Here we look at 10 films with (010) faces that contain tin. Their work function, density of states near the Fermi level and surface energy were calculated with PBEsol, using Quantum ESPRESSO, and are given in the table.

```
crystal         crystal structure    film  work function (eV)  DOS within 0.2 eV of the Fermi level (states/eV per atom)  surface energy (J/m²)
AuPdSn8(010)                 C222  11.5 Å               4.093                                                      0.437                    0.5
In2AuSn2(010)                Fmm2   7.3 Å               4.246                                                      0.472                    0.5
GeSn2Pb3(010)                Imm2  20.9 Å               4.270                                                      0.281                    0.5
In3AuSn(010)                   Cm   7.0 Å               4.144                                                      0.410                    0.6
Ge2Sn3Pb(010)                Imm2  13.4 Å               4.403                                                      0.259                    0.7
Si2GeSn(010)                   Cm  10.3 Å               4.355                                                      0.406                    0.7
CuAuSn2(010)                 Pnnm   7.3 Å               4.263                                                      0.512                    0.8
CuPtSn2(010)                 Pnnm   3.5 Å               4.400                                                      0.401                    1.0
Y2AlSi2Sn(010)               C2/m   8.3 Å               3.689                                                      0.440                    1.1
Cu2PdSn(010)               P2_1/m   8.8 Å               4.709                                                      0.366                    1.1
```

The work function ranges from 3.689 eV for Y2AlSi2Sn(010) up to 4.709 eV for Cu2PdSn(010). Crystals with a higher density of states near the Fermi level mostly have a smaller work function. This does not hold for CuAuSn2(010) and AuPdSn8(010), though: the density of states near the Fermi level of CuAuSn2(010) is higher (0.512 states/eV per atom compared with 0.437 states/eV per atom), yet its work function is larger than that of AuPdSn8(010) (4.263 eV compared with 4.093 eV). The 3 crystals that contain copper have a mean work function of 4.457 eV, compared with 4.171 eV for the others.